### Calculated surface energy and mean nearest-neighbour distance of films that contain zirconium

We calculated the surface energy and mean nearest-neighbour distance of 13 films that contain zirconium with PET-MAD-S 1.6, using UPET, and collected the results in this table.

| crystal | crystal structure | film | surface energy (J/m²) | mean nearest-neighbour distance (Å) |
|---|---|---|---|---|
| ZrTa5C6(100) | C2/m | 4.8 Å | 4.0 | 2.184 |
| Zr3NbC4(11-20) | R-3m | 4.9 Å | 3.5 | 2.239 |
| ZrB2(11-20) | P6/mmm | 6.3 Å | 3.3 | 1.989 |
| ZrC(11-20) | R3m | 9.9 Å | 2.4 | 2.202 |
| Zr4CN(010) | Cmmm | 3.8 Å | 2.1 | 2.242 |
| Zr2Cu(110) | I4/mmm | 6.8 Å | 1.9 | 2.735 |
| ZrHf(10-10) | R-3m | 5.5 Å | 1.8 | 2.958 |
| ZrTaC2(110) | P4/mmm | 9.2 Å | 1.6 | 2.218 |
| Zr2HfTi2N5(110) | I4/mmm | 4.5 Å | 1.5 | 2.143 |
| ZrPtSi2(100) | Pmn2_1 | 4.1 Å | 1.4 | 2.490 |
| ZrTiN2(100) | C2/m | 13.3 Å | 1.3 | 2.141 |
| ZrPtGe2(100) | Pmn2_1 | 4.1 Å | 1.2 | 2.607 |
| Zr2HfTiO8(010) | Cmmm | 6.8 Å | 0.8 | 1.948 |

Sorting by surface energy doesn't bring the mean nearest-neighbour distance into any clear order here. At 2.958 Å, the mean nearest-neighbour distance of ZrHf(10-10) is the largest mean nearest-neighbour distance here. The smallest mean nearest-neighbour distance is that of Zr2HfTiO8(010), at 1.948 Å.